Poisson's ratio and longitudinal speed of sound for crystals that contain oxygen

The table gives Poisson's ratio and longitudinal speed of sound for 13 crystals that contain oxygen, calculated with SevenNet-0 in SevenNet. The column of mean atomic mass needs no calculation, only the formula.

| crystal | structure | Poisson's ratio | longitudinal speed of sound (km/s) | mean atomic mass (u) |
|---|---|---|---|---|
| Mg3Cd5O8 | Pm | 0.377 | 5.038 | 47.7 |
| Ba3Mg2HgB3O9F3 | R3 | 0.377 | 4.454 | 42.6 |
| Li2Pt4BiAsO8 | P4mm | 0.357 | 3.335 | 75.4 |
| La2ScFeO6 | P-6m2 | 0.355 | 6.115 | 47.5 |
| HfRuPb2O6 | C2/m | 0.341 | 5.003 | 79.0 |
| YScTa2O8 | P2 | 0.334 | 5.621 | 52.0 |
| Sr4Sb2O | I4/mmm | 0.327 | 3.618 | 87.1 |
| BaTaSbO6 | P312 | 0.311 | 4.583 | 59.6 |
| Mg2Sc3GaO8 | R-3m | 0.302 | 7.781 | 27.2 |
| SiGeSn2O8 | Pm | 0.292 | 7.606 | 38.8 |
| Ba2ZrRuO6 | P4/mmm | 0.290 | 6.180 | 56.3 |
| MgZnAl4O8 | F-43m | 0.289 | 8.693 | 23.3 |
| CaLaTiAlO6 | F-43m | 0.269 | 7.866 | 35.0 |

A higher longitudinal speed of sound tends to go with a lower Poisson's ratio, though not in every case. Mg3Cd5O8 goes against this. Its longitudinal speed of sound is higher than that of Sr4Sb2O (5.038 km/s against 3.618 km/s), yet its Poisson's ratio is higher (0.377 against 0.327). A calculated crystal is not necessarily one that can be made, and some of those here exist only on paper.